### Table of density and mean nearest-neighbour distance for crystals that contain hafnium

Below are the calculated density and mean nearest-neighbour distance of 10 crystals that contain hafnium. All values come from PBEsol calculations in Quantum ESPRESSO.

| crystal | density (g/cm³) | mean nearest-neighbour distance (Å) |
|---|---|---|
| HfSi2GeO8 (P3m1) | 2.931 | 1.6722 |
| HfSi3Ge2N8 (C2) | 5.657 | 1.7698 |
| ZrHf2NbS8 (P-4m2) | 5.713 | 2.5061 |
| HfTiO4 (C2) | 6.338 | 1.9330 |
| HfSi2GeO8 (Immm) | 6.380 | 1.8291 |
| Zr3HfO8 (Pmmm) | 7.444 | 2.1862 |
| Hf4Ti4CN7 (Amm2) | 10.008 | 2.1532 |
| ScHf5FeSb2 (Amm2) | 11.329 | 2.7350 |
| Hf3MoN4 (P-6m2) | 13.015 | 2.2111 |
| Hf7NbN8 (C2/m) | 13.395 | 2.2230 |

The density and the mean nearest-neighbour distance tend to rise together: a higher density usually comes with a larger mean nearest-neighbour distance. The tendency fails for Hf4Ti4CN7 and ZrHf2NbS8. Although Hf4Ti4CN7 has the higher density, 10.008 g/cm³ against 5.713 g/cm³, its mean nearest-neighbour distance of 2.1532 Å is smaller than the 2.5061 Å of ZrHf2NbS8. A similar density does not imply a similar mean nearest-neighbour distance: HfSi3Ge2N8 and ZrHf2NbS8 have 5.657 g/cm³ and 5.713 g/cm³ in the first, but 1.7698 Å and 2.5061 Å in the second.